Listed below are the mean nearest-neighbour distance, density of states near the Fermi level and minimum optical phonon frequency of 6 crystals of space group Pmmm, as calculated with r2SCAN in the unnamed code.

```
crystal     mean nearest-neighbour distance (Å)  DOS within 0.2 eV of the Fermi level (states/eV per atom)  min. optical phonon at Γ (cm⁻¹)
TiTaGe2                                  2.7765                                                        0.7                               82
NiCuPd4Sn2                               2.6954                                                        0.4                               84
MnInNiRh                                 2.6761                                                        0.3                              112
Ti3VSi2Ge2                               2.5735                                                        0.6                               60
MnGaNiRh                                 2.5570                                                        0.3                              135
MnAlNiRh                                 2.5388                                                        0.3                              148
```

The highest minimum optical phonon frequency in the table belongs to MnAlNiRh, at 148 cm⁻¹, and the lowest to Ti3VSi2Ge2, at 60 cm⁻¹. Across the table, a lower minimum optical phonon frequency is mostly found in crystals whose density of states near the Fermi level is higher. For TiTaGe2 and Ti3VSi2Ge2 the tendency is reversed: density of states near the Fermi level 0.7 states/eV per atom against 0.6 states/eV per atom, minimum optical phonon frequency 82 cm⁻¹ against 60 cm⁻¹, so TiTaGe2 has the higher density of states near the Fermi level but the higher minimum optical phonon frequency.